## Maximum atomic spin moment and maximum gap near the Fermi level of point defects in crystals that contain aluminium

Below are calculated values of the maximum atomic spin moment and maximum gap near the Fermi level for 7 point defects in crystals that contain aluminium, obtained with r2SCAN+D3(BJ) in VASP. The crystal structures had been relaxed beforehand with PBE.

| crystal | crystal structure | defect | max. spin moment of an atom (μB) | max. gap near the Fermi level (eV) |
|---|---|---|---|---|
| Al3As2P | Imm2 | Al-on-As antisite, cell of 30 atoms | 0.2 | 0.5 |
| InAlN2 | P3m1 | Al vacancy, cell of 35 atoms | 0.5 | 0.5 |
| Al8AsP7 | R3m | Al vacancy (site 5 of 8), cell of 47 atoms | 0.3 | 0.9 |
| AlH3 | Fd-3m | Al vacancy, cell of 63 atoms | 0.1 | 2.4 |
| Al2GaN3 | Cm | H interstitial, cell of 25 atoms | 0.2 | 2.6 |
| Al5GaN6 | Cm | H interstitial, cell of 37 atoms | 0.3 | 2.7 |
| CsAlBr4 | Pnma | Br interstitial, cell of 25 atoms | 0.5 | 3.2 |

Within this table, the maximum atomic spin moment and the maximum gap near the Fermi level show no clear relation to each other.